This memo covers 11 crystals that contain molybdenum. Their density of states near the Fermi level and Fermi velocity come from PBE calculations run in Elk 10.4.9 and are given in the table that follows. Before these calculations, all structures had been relaxed with PBEsol.

| crystal | structure | DOS within 0.2 eV of the Fermi level (states/eV per atom) | mean Fermi velocity (×10⁵ m/s) |
|---|---|---|---|
| IrMo | R-3m | 0.8 | 6.357 |
| MoC | NiAs type | 0.4 | 3.594 |
| Al3Mo | I4/mmm | 0.8 | 3.121 |
| TaIrWMo | F-43m | 1.0 | 3.660 |
| WMoC | P3m1 | 0.5 | 6.409 |
| CrMoN2 | Pmm2 | 0.6 | 3.579 |
| CuMo | R-3m | 0.7 | 5.834 |
| NiWMo2 | Cmm2 | 0.8 | 4.646 |
| TaRuWMo | F-43m | 0.8 | 4.012 |
| TaMoN2 | P-6m2 | 0.4 | 4.833 |
| TiMo | CsCl type | 1.7 | 4.285 |

No clear trend links density of states near the Fermi level to Fermi velocity in this set of crystals.